Poisson's ratio, bulk modulus and density for a set of crystals that contain strontium

We calculated the Poisson's ratio, bulk modulus and density for 9 crystals that contain strontium using PET-OMAD-S in UPET 0.3.1, and the results are gathered in the table.

| crystal | Poisson's ratio | bulk modulus (GPa) | density (g/cm³) |
|---|---|---|---|
| Sr3Zn6Sb3AsP2 (P31m) | 0.3230 | 54.12 | 5.484 |
| SrGe2 (CdI2 type) | 0.2662 | 47.19 | 5.226 |
| SrAs2O6 (P-31m) | 0.2834 | 113.62 | 4.838 |
| SrPb3Se4 (Pm-3m) | 0.2906 | 47.06 | 7.390 |
| Sr2Ca (C2/c) | 0.2777 | 13.39 | 2.493 |
| BaSrBi6 (P4/mmm) | 0.3179 | 45.83 | 9.698 |
| Sr4Se3S (Pm-3m) | 0.2505 | 47.75 | 4.439 |
| Ba2SrAl3Si3H3 (R3) | 0.2022 | 50.48 | 3.722 |
| SrSi2Sn2 (P-3m1) | 0.2542 | 45.21 | 4.947 |

At 9.698 g/cm³, BaSrBi6 tops the table in density, while Sr2Ca sits at the bottom with 2.493 g/cm³. Looking down the table, you will see that a higher density mostly comes with a higher Poisson's ratio, although not in every case. Compare SrAs2O6 with SrGe2. The Poisson's ratio is 0.2834 for SrAs2O6 and 0.2662 for SrGe2, so SrAs2O6 has the higher Poisson's ratio. Even so, its density is lower: 4.838 g/cm³ against 5.226 g/cm³. Sr2Ca is another exception. Its Poisson's ratio is higher than that of Sr4Se3S (0.2777 against 0.2505), yet its density, at 2.493 g/cm³, is lower than the 4.439 g/cm³ of Sr4Se3S.